Calculations with PBE in SIESTA 5.4.2 provide the density, band gap and mean nearest-neighbour distance of 15 crystals of space group P4/mmm that contain chlorine, which are set out in the table below. Whereas the other quantities were calculated, the mean atomic mass is obtained directly from the formula of each crystal.

```
crystal,density (g/cm³),band gap (eV),mean nearest-neighbour distance (Å),mean atomic mass (u)
Na2ClF,2.2,5.105,2.65,25
CaMgCl4,2.4,3.321,2.83,34
MgCuPCl,3.5,0.000,2.48,39
K2ReCl2F4,3.5,0.000,2.48,46
K2BrCl,2.7,4.163,3.38,48
Y2PCl3,3.2,0.000,2.69,53
CsKCl2,2.6,4.632,3.39,61
Rb2AgBiCl6,3.4,0.000,2.87,70
Rb2PtCl4,3.7,1.938,2.63,73
Cs3RbCl4,3.8,5.246,3.51,78
Cs2CdPbCl6,3.9,2.054,2.93,80
Ag2BrCl,6.3,0.232,3.02,83
Cs5ICl4,3.5,4.271,3.54,93
Cs2BrCl,4.1,4.624,3.67,95
Au2BrCl,9.9,0.000,3.00,127
```

- Looking across the table, the mean atomic mass is mostly higher where the mean nearest-neighbour distance is larger, even if this does not hold for every pair of crystals.
- The comparison between K2BrCl and Rb2PtCl4 does not fit this picture. The mean nearest-neighbour distance of K2BrCl is 3.38 Å, larger than the 2.63 Å of Rb2PtCl4, but the mean atomic mass of K2BrCl is lower, at 48 u compared with 73 u.
- Na2ClF and Rb2PtCl4 have nearly the same mean nearest-neighbour distance, 2.65 Å and 2.63 Å, yet their values of mean atomic mass differ clearly, at 25 u and 73 u.

Band gaps calculated with PBE are usually smaller than the measured ones.